## Calculated maximum zone-centre phonon frequency without LO shift, formation energy and density of states near the Fermi level of crystals of two elements

We calculated the maximum zone-centre phonon frequency without LO shift, formation energy and density of states near the Fermi level of 11 crystals of two elements with HSE06. The calculations used the unnamed code. The table gives the results. Unlike the other columns, the mean atomic mass needs no calculation. The formula gives it.

\begin{tabular}{lrrrrr}
\hline
crystal & structure & max. phonon at Γ, no LO shift (cm⁻¹) & formation energy (eV/atom) & mean atomic mass (u) & DOS within 0.2 eV of the Fermi level (states/eV per atom) \\
\hline
Re3Ge & Pm-3n & 217 & 0.49 & 158 & 0.827 \\
NiN & zinc blende & 560 & 0.86 & 36 & 0.643 \\
CoN & zinc blende & 683 & 0.64 & 36 & 0.590 \\
IrMo & Pmma & 226 & -0.35 & 144 & 0.529 \\
Ti5Ru3 & P4/mmm & 362 & -0.75 & 68 & 0.501 \\
TiMo3 & Immm & 309 & -0.12 & 84 & 0.448 \\
Al5Cu & C2/m & 349 & -0.02 & 33 & 0.360 \\
VMo3 & Immm & 303 & -0.12 & 85 & 0.359 \\
In2Pt & antifluorite & 137 & -0.63 & 142 & 0.330 \\
Pt2Mo & I4/mmm & 177 & -0.26 & 162 & 0.303 \\
In4C3 & R-3m & 555 & 0.97 & 71 & 0.013 \\
\hline
\end{tabular}

Crystals with a higher mean atomic mass tend to have a lower maximum zone-centre phonon frequency without LO shift. An exception is Re3Ge. Its mean atomic mass of 158 u is higher than the 142 u of In2Pt. Its maximum zone-centre phonon frequency without LO shift of 217 cm⁻¹ is higher than the 137 cm⁻¹ of In2Pt. Likewise, In4C3 has a higher mean atomic mass than Al5Cu (71 u vs. 33 u) but a higher maximum zone-centre phonon frequency without LO shift (555 cm⁻¹ vs. 349 cm⁻¹). On average, the maximum zone-centre phonon frequency without LO shift is 254 cm⁻¹ for the 4 crystals that contain molybdenum. For the rest, it is 409 cm⁻¹.